Computed density of states near the Fermi level, net spin moment per atom and maximum atomic orbital moment for crystals of two elements

The following table summarizes the density of states near the Fermi level, net spin moment per atom and maximum atomic orbital moment of 8 crystals of two elements, as calculated with VASP 6.6.1 at the PBEsol+SOC level. All calculations were performed on geometries previously relaxed with r2SCAN. The mean atomic mass is included for reference and is derived from the chemical formula rather than from the calculations.

| crystal | structure | mean atomic mass (u) | DOS within 0.2 eV of the Fermi level (states/eV per atom) | net moment per atom (μB) | max. orbital moment of an atom (μB) |
|---|---|---|---|---|---|
| CoPt3 | Cu3Au type | 161.04 | 1.441 | 0.69 | 0.066 |
| TaCo5 | C2/m | 79.27 | 1.182 | 0.86 | 0.065 |
| Ni7W | Fm-3m | 74.34 | 1.162 | 0.07 | 0.033 |
| Co7Ni2 | P-31m | 58.88 | 1.074 | 1.40 | 0.070 |
| TiCu7 | Fm-3m | 61.59 | 0.721 | 0.09 | 0.005 |
| TiAl5 | R32 | 30.46 | 0.694 | 0.06 | 0.004 |
| V2O3 | R-3c | 29.98 | 0.688 | 0.48 | 0.020 |
| Ti3Cu4 | I4/mmm | 56.83 | 0.518 | 0.06 | 0.003 |

In most cases, the net spin moment per atom is larger where the maximum atomic orbital moment is larger. A deviation is observed for CoPt3 compared with TaCo5. Its maximum atomic orbital moment is larger (0.066 μB against 0.065 μB), but its net spin moment per atom (0.69 μB) is smaller than that of TaCo5 (0.86 μB). For the 3 crystals that contain cobalt, the net spin moment per atom averages 0.98 μB, against 0.15 μB for all other entries.